### Computed values of formation energy, density and mean nearest-neighbour distance for crystals that contain boron

I used VASP with rev-vdW-DF2 to calculate the formation energy, density and mean nearest-neighbour distance for 16 crystals that contain boron. The table gives the values I obtained. The mean atomic mass follows from the formula of each crystal and was not obtained from the calculations.

<table>
<tr><th>crystal</th><th>structure</th><th>formation energy (eV/atom)</th><th>mean atomic mass (u)</th><th>density (g/cm³)</th><th>mean nearest-neighbour distance (Å)</th></tr>
<tr><td>Al2B3N5</td><td>Fmm2</td><td>-1.094</td><td>15.6</td><td>2.5</td><td>1.5220</td></tr>
<tr><td>B8AsN7</td><td>Fmm2</td><td>-0.773</td><td>16.2</td><td>2.7</td><td>1.4974</td></tr>
<tr><td>GaBN2</td><td>Amm2</td><td>-0.615</td><td>27.1</td><td>4.0</td><td>1.5626</td></tr>
<tr><td>FeB</td><td>I4_1/amd</td><td>-0.398</td><td>33.3</td><td>7.0</td><td>1.9644</td></tr>
<tr><td>AlIn3B2N6</td><td>Cm</td><td>-0.242</td><td>39.8</td><td>5.4</td><td>1.7526</td></tr>
<tr><td>ScAlB2N4</td><td>P-6m2</td><td>-0.154</td><td>18.7</td><td>2.8</td><td>1.7551</td></tr>
<tr><td>InBSbP</td><td>R3m</td><td>-0.034</td><td>69.6</td><td>5.8</td><td>2.2477</td></tr>
<tr><td>B2SbN3</td><td>P3m1</td><td>-0.010</td><td>30.9</td><td>4.6</td><td>1.7689</td></tr>
<tr><td>FeBN2</td><td>P-6m2</td><td>0.013</td><td>23.7</td><td>3.7</td><td>1.6295</td></tr>
<tr><td>GaInB2N4</td><td>P3m1</td><td>0.021</td><td>32.8</td><td>5.3</td><td>1.7836</td></tr>
<tr><td>AlB3P4</td><td>Pmm2</td><td>0.075</td><td>22.9</td><td>2.2</td><td>1.9029</td></tr>
<tr><td>Ga3B3As2N4</td><td>P3m1</td><td>0.203</td><td>37.3</td><td>4.9</td><td>1.9235</td></tr>
<tr><td>AlIn2B3P6</td><td>P-6</td><td>0.212</td><td>39.6</td><td>3.2</td><td>2.0102</td></tr>
<tr><td>B2SbP3</td><td>Cmcm</td><td>0.268</td><td>39.4</td><td>3.6</td><td>1.9643</td></tr>
<tr><td>GaBAs2</td><td>Aem2</td><td>0.356</td><td>57.6</td><td>4.4</td><td>2.0640</td></tr>
<tr><td>BS</td><td>wurtzite</td><td>0.367</td><td>21.4</td><td>3.0</td><td>1.9051</td></tr>
</table>

At the top of the range for density is FeB with 7.0 g/cm³, and at the bottom is AlB3P4 with 2.2 g/cm³. There is a rough trend in the table. The crystals with a higher mean atomic mass usually also have a higher density. I noticed at least one case that does not fit. With 39.6 u, the mean atomic mass of AlIn2B3P6 is higher than the 30.9 u of B2SbN3, but the density of AlIn2B3P6 is lower, at 3.2 g/cm³ against 4.6 g/cm³. Density is the mean atomic mass divided by the volume per atom. For AlIn2B3P6 the volume per atom is 20.7 Å³, and for B2SbN3 it is 11.1 Å³. This is why AlIn2B3P6 is less dense than B2SbN3, even though its atoms are heavier. Likewise, GaBAs2 has a higher mean atomic mass than FeB (57.6 u and 33.3 u), while the density I calculated for GaBAs2, 4.4 g/cm³, is lower than the 7.0 g/cm³ I got for FeB. The lower density of GaBAs2 compared with FeB comes from the larger room its atoms take up, 21.9 Å³ per atom against 7.9 Å³. This more than makes up for its heavier atoms, since density is mean atomic mass over volume per atom. I found that AlIn3B2N6 and AlIn2B3P6 are very close in mean atomic mass, with 39.8 u and 39.6 u, while the density is 5.4 g/cm³ for the first and 3.2 g/cm³ for the second.